**Calculated Fermi velocity and mean nearest-neighbour distance for crystals that contain nickel**

The table below lists 9 crystals that contain nickel. For each crystal it gives the Fermi velocity and mean nearest-neighbour distance. All values were calculated with WC in GPAW 26.7.0.

| crystal | structure | mean Fermi velocity (×10⁵ m/s) | mean nearest-neighbour distance (Å) |
|---|---|---|---|
| MgZnNi2 | Heusler | 4.545 | 2.5245 |
| MgGaNi2 | Heusler | 5.439 | 2.5371 |
| CaNiO2 | P4/mmm | 2.437 | 2.0184 |
| Ni2SeS | R-3m | 4.964 | 2.3470 |
| TaNi2 | I4/mmm | 4.170 | 2.5756 |
| NiRu | CsCl type | 4.186 | 2.5002 |
| NiCu | R-3m | 3.526 | 2.4815 |
| FeNiPdPt | Pmmm | 3.208 | 2.6301 |
| NiAs | NiAs type | 5.385 | 2.4276 |

We looked for a connection between the mean nearest-neighbour distance and the Fermi velocity. In this table, none is clearly visible.